A computational survey of minimum direct gaps in crystals that contain gallium

Using FLEUR at the LDA (VWN) level, I obtained the minimum direct gaps for 13 crystals that contain gallium, as tabulated below. All structures were relaxed with PBEsol prior to the calculations reported here. The mean atomic mass is taken from the formula of each crystal and does not come from the computations.

| crystal | structure | mean atomic mass (u) | minimum direct gap (eV) |
|---|---|---|---|
| Ga3SbP2 | I-4m2 | 65.48 | 0.356 |
| GaIn2N3 | P-3m1 | 56.90 | 0.673 |
| GaInP2 | P-4m2 | 61.62 | 0.793 |
| Ga2AsP | R3m | 61.34 | 0.824 |
| Al2GaAs3 | I-4m2 | 58.08 | 1.103 |
| Al3GaAs2P2 | Pm | 45.31 | 1.147 |
| Al2GaInN4 | P3m1 | 36.82 | 1.208 |
| Ga4InP5 | I-4m2 | 54.86 | 1.211 |
| GaAlP2 | P-4m2 | 39.66 | 1.440 |
| Al2GaAsP2 | I-4m2 | 43.43 | 1.571 |
| Al2GaP3 | I-4m2 | 36.10 | 1.705 |
| LuGa2InO6 | R3 | 52.52 | 2.565 |
| Al2GaN3 | I-4m2 | 27.62 | 3.237 |

- Across the table, the mean atomic mass and the minimum direct gap broadly move in opposite directions.
- An exception is found for LuGa2InO6 and Al2GaInN4: the mean atomic mass of LuGa2InO6 is higher (52.52 u against 36.82 u), yet its minimum direct gap is larger (2.565 eV against 1.208 eV).
- At the upper end of the minimum direct gap values lies Al2GaN3 with 3.237 eV. At the lower end lies Ga3SbP2 with 0.356 eV.
- Down the group, the minimum direct gap drops at each step: Al2GaN3 3.237 eV, Al2GaP3 1.705 eV, Al2GaAs3 1.103 eV.